**Calculated minimum direct gaps of crystals that contain sulfur**

For 13 crystals that contain sulfur, the table gives the minimum direct gaps as calculated with MS2 in GPAW 26.7.0. The crystal structures had been relaxed with r2SCAN beforehand. The mean atomic mass comes from the formula alone, not from the calculations.

<table>
<tr><th>crystal</th><th>mean atomic mass (u)</th><th>minimum direct gap (eV)</th></tr>
<tr><td>KPH2SO3 (Cm)</td><td>19.0</td><td>5.4</td></tr>
<tr><td>SiS2 (I-42d)</td><td>30.7</td><td>3.8</td></tr>
<tr><td>MgSc2S4 (spinel)</td><td>34.6</td><td>2.1</td></tr>
<tr><td>KInP2S7 (C2)</td><td>40.0</td><td>2.6</td></tr>
<tr><td>Mg4Se3S (P3m1)</td><td>45.8</td><td>3.5</td></tr>
<tr><td>AlCdS2Cl (P2/m)</td><td>47.8</td><td>2.0</td></tr>
<tr><td>ZnS (NiAs type)</td><td>48.7</td><td>2.1</td></tr>
<tr><td>ScCdS2Cl (P2/m)</td><td>51.4</td><td>1.7</td></tr>
<tr><td>Mg3TeSeS (P3m1)</td><td>51.9</td><td>2.1</td></tr>
<tr><td>BaCu2S2 (I4/mmm)</td><td>65.7</td><td>0.5</td></tr>
<tr><td>NaBiS2 (R-3m)</td><td>74.0</td><td>1.8</td></tr>
<tr><td>Ag3SBr (R3)</td><td>87.1</td><td>1.1</td></tr>
<tr><td>TlBiS2 (R-3m)</td><td>119.4</td><td>0.5</td></tr>
</table>

Crystals with a larger minimum direct gap mostly have a lower mean atomic mass. An exception: Mg4Se3S, with a larger minimum direct gap than MgSc2S4 (3.5 eV against 2.1 eV), has a mean atomic mass of 45.8 u, which is higher than the 34.6 u of MgSc2S4. Likewise, Mg3TeSeS has a larger minimum direct gap than AlCdS2Cl (2.1 eV vs. 2.0 eV) and nevertheless a higher mean atomic mass (51.9 u vs. 47.8 u).